**Results for bismuth-doped crystals: substitution energy, change in volume per atom and maximum gap near the Fermi level**

The unnamed code was used to calculate substitution energy, change in volume per atom and maximum gap near the Fermi level at the r2SCAN+rVV10 level for 12 bismuth-doped crystals, and the table reports the values obtained.

```
crystal	crystal structure	defect	substitution energy (eV)	change in volume (%)	max. gap near the Fermi level (eV)
Ge2Sb4Te7Se	Cm	Bi-doped, cell of 28 atoms	-0.288	0.633	0.318
Ge4TeSeS2	Pm	Bi-doped, cell of 32 atoms	1.085	0.296	0.348
WMoTe4	P-6m2	Bi-doped, cell of 24 atoms	1.671	0.228	0.674
PdGeS3	C2/m	Bi-doped, cell of 30 atoms	1.696	2.435	0.458
GeSe	Pnma	Bi-doped, cell of 32 atoms	1.847	0.808	0.689
Ge7SnSe8	Cm	Bi-doped, cell of 32 atoms	1.897	0.802	0.726
CdSiP2	I-42d	Bi-doped, cell of 40 atoms	2.486	1.249	0.471
Sr2SnO4	Cmce	Bi-doped, cell of 28 atoms	3.568	3.675	2.112
TaNO	C2/m	Bi-doped, cell of 48 atoms	7.591	1.300	1.677
MoO3	P2_1/m	Bi-doped, cell of 32 atoms	7.635	1.501	1.208
Li2TiF6	P4_2/mnm	Bi-doped, cell of 36 atoms	8.221	4.397	1.996
LaAlO3	R-3c	Bi-doped, cell of 40 atoms	9.479	7.235	3.243
```

The data show a tendency for a higher substitution energy to go with a larger maximum gap near the Fermi level. Bi-doped CdSiP2 and Bi-doped GeSe deviate from this tendency. Bi-doped CdSiP2 has the higher substitution energy of the two (2.486 eV against 1.847 eV), yet its maximum gap near the Fermi level is smaller than that of Bi-doped GeSe (0.471 eV against 0.689 eV). Of all entries, Bi-doped LaAlO3 has the largest maximum gap near the Fermi level, 3.243 eV, and Bi-doped Ge2Sb4Te7Se the smallest, 0.318 eV. Mean maximum gap near the Fermi level: 2.060 eV for the 4 crystals that contain oxygen, 0.710 eV for the remaining crystals. The defects carry no charge, and the pure elements serve as the reservoirs for exchanged atoms.